Listed below are 9 point defects in crystals that contain chlorine with their maximum atomic spin moment, maximum shift of a host atom and outward shift of the neighbours, all calculated with PBEsol using VASP.

\begin{tabular}{lrrrrr}
\hline
crystal & crystal structure & defect & max. spin moment of an atom (μB) & max. shift of a host atom (Å) & mean outward shift of neighbours (Å) \\
\hline
K2BrCl & R-3m & Cl vacancy, cell of 27 atoms & 0.01 & 0.052 & 0.0 \\
K5ICl4 & R-3m & Cl vacancy (site 1 of 2), cell of 29 atoms & 0.01 & 0.056 & 0.1 \\
CdCl2 & – & Cl vacancy, sheet, cell of 35 atoms & 0.07 & 0.151 & -0.1 \\
Cs2PdCl4 & P4/mmm & Cs vacancy, cell of 27 atoms & 0.14 & 0.157 & 0.1 \\
K2PtCl6 & Fm-3m & Cl vacancy, cell of 35 atoms & 0.47 & 0.206 & -0.1 \\
LaTeCl & Pnma & La vacancy, cell of 23 atoms & 0.19 & 0.271 & 0.1 \\
Rb2ZnNiCl6 & P-3m1 & Cl vacancy, cell of 29 atoms & 1.36 & 0.291 & 0.2 \\
NaClO4 & Cmcm & Cl vacancy, cell of 35 atoms & 0.66 & 1.039 & -0.2 \\
K4ICl3 & Pm-3m & K vacancy (next to 4 Cl and 2 I), cell of 31 atoms & 0.28 & 1.644 & -0.4 \\
\hline
\end{tabular}

The K vacancy in K4ICl3 has the largest maximum shift of a host atom in the set, 1.644 Å, while the Cl vacancy in K2BrCl has the smallest maximum shift of a host atom, 0.052 Å. In general, the maximum shift of a host atom is larger where the maximum atomic spin moment is larger. Compared with the K vacancy in K4ICl3, the Cl vacancy in Rb2ZnNiCl6 goes against the tendency. Its maximum atomic spin moment is larger (1.36 μB against 0.28 μB), but its maximum shift of a host atom is smaller (0.291 Å against 1.644 Å).